# Crystals of space group P-6m2 and their computed density, volume per atom and formation energy

I calculated the density, volume per atom and formation energy of 15 crystals of space group P-6m2 with PBE, using GPAW, and put the results in the table below.

\begin{tabular}{lrrr}
\hline
crystal & density (g/cm³) & volume per atom (Å³) & formation energy (eV/atom) \\
\hline
Sr7Mg & 2.63 & 50.4 & 0.0400 \\
KBa2PCl2 & 3.26 & 35.3 & -1.7122 \\
Sr2AgAuSb2 & 6.91 & 29.0 & -0.8270 \\
BaAlSi & 3.81 & 27.9 & -0.3916 \\
Zr4ZnPbC2 & 7.67 & 17.9 & -0.6654 \\
Al9CdFeMo & 4.23 & 16.6 & -0.0647 \\
Al5CuAg & 4.54 & 16.0 & -0.0164 \\
Al5CuIr & 6.07 & 15.3 & -0.1870 \\
Ni4Si3Ge3 & 6.31 & 14.1 & -0.2795 \\
Ti4AlInN2 & 5.40 & 13.9 & -1.1097 \\
Al2NiCu & 5.54 & 13.2 & -0.3106 \\
Fe3Pd & 8.67 & 13.1 & 0.1334 \\
NbCo6W & 11.08 & 11.8 & -0.1446 \\
TaW4CN4 & 15.61 & 10.5 & -0.3460 \\
TaMo5N6 & 10.01 & 10.3 & -0.4359 \\
\hline
\end{tabular}

As a rough trend, the entries with a higher density have a smaller volume per atom. One case that doesn't fit is Zr4ZnPbC2 compared with Ti4AlInN2. The density of Zr4ZnPbC2 is 7.67 g/cm³ and that of Ti4AlInN2 is 5.40 g/cm³, but the volume per atom of Zr4ZnPbC2 (17.9 Å³) is larger than the 13.9 Å³ of Ti4AlInN2. The density of Zr4ZnPbC2 is higher than that of Ti4AlInN2 despite the larger volume per atom, simply because the mean atomic mass of Zr4ZnPbC2 is 82.69 u, against 45.16 u for Ti4AlInN2. Sr2AgAuSb2 and Al5CuAg break the trend as well. Sr2AgAuSb2 has the higher density of the two (6.91 g/cm³ vs. 4.54 g/cm³), but its volume per atom of 29.0 Å³ is larger than the 16.0 Å³ I get for Al5CuAg. The mean atomic mass explains it. For Sr2AgAuSb2 it is 120.60 u, compared with 43.76 u for Al5CuAg, and that more than makes up for the larger volume per atom of Sr2AgAuSb2. Averaged over the 3 crystals that contain nitrogen, the volume per atom is 11.6 Å³. For the rest it is 21.7 Å³. Sr7Mg has the largest volume per atom in the table at 50.4 Å³, and TaMo5N6 has the smallest volume per atom at 10.3 Å³.